For 11 crystals of space group P3m1 that contain oxygen we calculated longitudinal speed of sound and effective electron mass with PBEsol, using VASP 6.6.1, and collected the results in the table.

```
crystal      longitudinal speed of sound (km/s)  electron mass (mₑ)
MgBeO2                                     8.80                 0.4
ScAlO3                                     6.82                 0.4
Mg3ZnSiGeO8                                6.74                 0.4
Mg3CdO4                                    6.37                 0.3
Mg2ZnCdO4                                  5.97                 0.2
Zn4SiGeO8                                  5.71                 0.3
Rb2KNb3O9                                  5.59                 0.8
LuScO3                                     5.39                 1.0
Rb2KTaNb2O9                                5.39                 0.6
MgZnCd2O4                                  5.12                 0.1
Zr2HfPb3O9                                 4.96                 0.3
```

- Of all entries, LuScO3 has the largest effective electron mass (1.0 mₑ) and MgZnCd2O4 the smallest effective electron mass (0.1 mₑ).
- We see no clear relation between the effective electron mass and the longitudinal speed of sound here.
- Of the crystals in the table, 3 contain cadmium. Their mean effective electron mass is 0.2 mₑ, and that of the others is 0.5 mₑ.

Calculations like these leave open whether every crystal can be made, and a few of them exist only on paper.